### Formation energy, minimum direct gap and mean nearest-neighbour distance in a set of crystals of space group Pbcn

Using r2SCAN+D3(BJ) in the unnamed code, the formation energy, minimum direct gap and mean nearest-neighbour distance were calculated for 7 crystals of space group Pbcn, and these values make up the table below.

```json
[
  {"crystal": "CO2", "formation energy (eV/atom)": -1.395, "minimum direct gap (eV)": 7.34, "mean nearest-neighbour distance (Å)": 1.1602},
  {"crystal": "CS2", "formation energy (eV/atom)": 0.199, "minimum direct gap (eV)": 3.16, "mean nearest-neighbour distance (Å)": 1.5513},
  {"crystal": "Se2C", "formation energy (eV/atom)": 0.670, "minimum direct gap (eV)": 2.37, "mean nearest-neighbour distance (Å)": 1.6908},
  {"crystal": "NbAlO4", "formation energy (eV/atom)": -3.100, "minimum direct gap (eV)": 3.33, "mean nearest-neighbour distance (Å)": 1.8789},
  {"crystal": "Te2C", "formation energy (eV/atom)": 1.131, "minimum direct gap (eV)": 1.05, "mean nearest-neighbour distance (Å)": 1.9037},
  {"crystal": "Ga2O3", "formation energy (eV/atom)": -2.058, "minimum direct gap (eV)": 3.49, "mean nearest-neighbour distance (Å)": 1.9311},
  {"crystal": "LaSbO4", "formation energy (eV/atom)": -2.614, "minimum direct gap (eV)": 3.89, "mean nearest-neighbour distance (Å)": 2.0379}
]
```

The formation energy and the minimum direct gap appear to be inversely linked, since a higher formation energy generally comes with a smaller minimum direct gap in this set. When CO2 and NbAlO4 are compared, the tendency is reversed: CO2 has the higher formation energy, -1.395 eV/atom against -3.100 eV/atom, yet its minimum direct gap is larger, 7.34 eV against 3.33 eV. Taking only the 4 crystals that contain oxygen, the mean minimum direct gap is 4.51 eV, while for the remaining crystals it is 2.19 eV.